### Table of band gaps for crystals that contain tin

Below are the band gaps of 13 crystals that contain tin. The calculations used LDA as implemented in VASP 6.6.1. All structures had been relaxed beforehand with r2SCAN+D3(BJ). Unlike the other columns, the mean atomic mass is fixed by the formula alone.

| crystal | structure | mean atomic mass (u) | band gap (eV) |
|---|---|---|---|
| GeSn2Se5S | Cm | 81.89 | 0.249 |
| Sn2SeS3 | Cm | 68.76 | 0.599 |
| CdSn5O6 | Pmm2 | 66.83 | 0.000 |
| CaCdCu2Sn4O8 | I4mm | 55.15 | 0.000 |
| ZrSn2S6 | C2/m | 57.89 | 0.499 |
| ZrTaSn2Se8 | P2/m | 95.11 | 0.000 |
| Hf2SnS6 | C2/m | 74.23 | 0.582 |
| CdCuSn2O4 | P4mm | 59.67 | 0.000 |
| ZrSnS4 | P2/m | 56.36 | 0.000 |
| SnSeS | P2_1/m | 76.58 | 0.645 |
| Sn3Se5S | Cm | 87.01 | 0.619 |
| HfSn3S8 | P-3m1 | 65.92 | 0.586 |
| HfSnTe2Se2 | Pm | 118.39 | 0.000 |

In this table the mean atomic mass and the band gap show no clear relation. CdSn5O6 and HfSn3S8 have nearly the same mean atomic mass, 66.83 u and 65.92 u, but clearly different band gaps: 0.000 eV and 0.586 eV.